**Calculated formation energy and minimum direct gap for crystals of space group C2/m**

Here are calculated formation energy and minimum direct gap for 9 crystals of space group C2/m. The calculations were done with PBE in SIESTA. The mean atomic mass is not a calculated result. It follows from the formula.

```
crystal    formation energy (eV/atom)  minimum direct gap (eV)  mean atomic mass (u)
LiAg3I4                       -0.6175                    1.442                 104.8
Cs2CuAgO2                     -0.9511                    1.282                  78.2
Ba2TaBiO6                     -2.6132                    2.633                  76.1
CdSbS2Br                      -0.6898                    1.577                  75.6
Sr2InSbN4                     -0.3484                    0.424                  58.5
Sr2HfSnO6                     -2.8604                    3.564                  56.8
Y2O3                          -3.6330                    4.189                  45.2
AlGaS3                        -0.8893                    1.281                  38.6
Sc5GaN6                       -1.8348                    0.826                  31.5
```

As a rule, the higher the formation energy, the smaller the minimum direct gap, although the trend is not strict. One exception is LiAg3I4: its formation energy is higher than that of Sc5GaN6 (-0.6175 eV/atom against -1.8348 eV/atom), yet its minimum direct gap is larger (1.442 eV against 0.826 eV). The largest minimum direct gap in the table belongs to Y2O3 (4.189 eV), the smallest to Sr2InSbN4 (0.424 eV).